Listed in this table are 15 films with (11-20) faces, together with their band gap and surface energy. All values were calculated with r2SCAN using the unnamed plane-wave code.

\begin{tabular}{lrrrr}
\hline
crystal & crystal structure & film & band gap (eV) & surface energy (J/m²) \\
\hline
Ti2AlN(11-20) & P6\_3/mmc & 4.5 Å & 0.00 & 2.35 \\
Ti2CoNi2Si4(11-20) & P3m1 & 7.7 Å & 0.00 & 2.16 \\
GaInN2(11-20) & R-3m & 7.8 Å & 0.00 & 1.79 \\
Y3In2N5(11-20) & R-3m & 3.4 Å & 0.85 & 1.65 \\
AlCu(11-20) & R-3m & 6.9 Å & 0.00 & 1.25 \\
LiTaO3(11-20) & R3c & 5.1 Å & 4.44 & 1.19 \\
ThCd2(11-20) & P6/mmm & 15.1 Å & 0.00 & 1.07 \\
Al2GaP3(11-20) & P3m1 & 9.7 Å & 1.34 & 1.00 \\
AlBN2(11-20) & P3m1 & 7.1 Å & 2.61 & 0.95 \\
CaRu2O6(11-20) & P-31m & 10.4 Å & 0.27 & 0.89 \\
AlGa3InP5(11-20) & R3m & 3.9 Å & 2.28 & 0.67 \\
AlGa2InSb4(11-20) & R3m & 8.8 Å & 0.97 & 0.51 \\
LiCuS(11-20) & P6\_3/mmc & 7.8 Å & 2.56 & 0.51 \\
MgZnSe2(11-20) & R3m & 8.3 Å & 2.85 & 0.46 \\
Mg2Zn3TeSe4(11-20) & R3m & 4.1 Å & 2.99 & 0.30 \\
\hline
\end{tabular}

- A tendency is apparent: the band gap is mostly smaller in those crystals where the surface energy is higher.
- Compare LiTaO3(11-20) and AlGa2InSb4(11-20): the surface energy is higher for LiTaO3(11-20) (1.19 J/m² against 0.51 J/m²), whereas the band gap of LiTaO3(11-20) is larger (4.44 eV against 0.97 eV). This does not follow the tendency.
- Of the crystals in the table, Ti2AlN(11-20) has the highest surface energy, at 2.35 J/m², and Mg2Zn3TeSe4(11-20) the lowest, at 0.30 J/m².
- A mean surface energy of 1.69 J/m² is found for the 4 crystals that contain nitrogen, and one of 0.91 J/m² for all other crystals in the table.